With B3LYP in VASP 6.6.1, we calculate the band gaps of 8 crystals that contain zinc and list them below. LDA supplies the relaxed structures on which these calculations rest. We obtain the mean atomic mass from the formula alone, not from the calculations.

\begin{tabular}{lrrr}
\hline
crystal & structure & mean atomic mass (u) & band gap (eV) \\
\hline
ZnHgSe2 & R3m & 105.98 & 1.14 \\
ZnCd3Te2Se2 & Cmm2 & 101.97 & 1.90 \\
ZnHgS2 & R3m & 82.52 & 1.86 \\
Zn2Cd2SeS3 & Pmm2 & 66.34 & 2.67 \\
ZnGeN2 & R3m & 41.51 & 0.99 \\
ZnSiN2 & R3m & 30.37 & 2.58 \\
ScZnAlO4 & Imma & 28.76 & 5.78 \\
MgSc2ZnAl2O8 & Imm2 & 25.83 & 6.15 \\
\hline
\end{tabular}

- Where the mean atomic mass is higher, the band gap tends to be smaller.
- The tendency fails for ZnCd3Te2Se2 against ZnGeN2: the mean atomic mass of ZnCd3Te2Se2 is higher (101.97 u versus 41.51 u), and still its band gap is larger (1.90 eV versus 0.99 eV).
- We find the largest band gap for MgSc2ZnAl2O8, at 6.15 eV, and the smallest band gap for ZnGeN2, at 0.99 eV.